**Elemental crystals: Debye temperature, longitudinal speed of sound and Poisson's ratio**

Values of Debye temperature, longitudinal speed of sound and Poisson's ratio for 10 elemental crystals follow. They were calculated with MACE-MPA-0 in MACE.

| crystal | structure | elastic Debye temperature (K) | longitudinal speed of sound (km/s) | Poisson's ratio |
|---|---|---|---|---|
| C | Ia-3 | 2201.9 | 17.28 | 0.0341 |
| Si | Ia-3 | 553.0 | 7.26 | 0.2011 |
| La | fcc | 161.0 | 2.69 | 0.2103 |
| Pm | fcc | 178.3 | 2.97 | 0.2281 |
| Ge | P4_32_12 | 304.8 | 4.53 | 0.2606 |
| Rh | fcc | 482.4 | 6.41 | 0.2852 |
| Ge | R-3 | 282.7 | 4.39 | 0.2945 |
| Cu | fcc | 333.5 | 4.68 | 0.3434 |
| Li | R-3m | 360.1 | 6.03 | 0.3470 |
| Tc | hcp | 384.3 | 6.07 | 0.3643 |

Sorted by longitudinal speed of sound, the crystals stand in the same order as sorted by Debye temperature, without exception.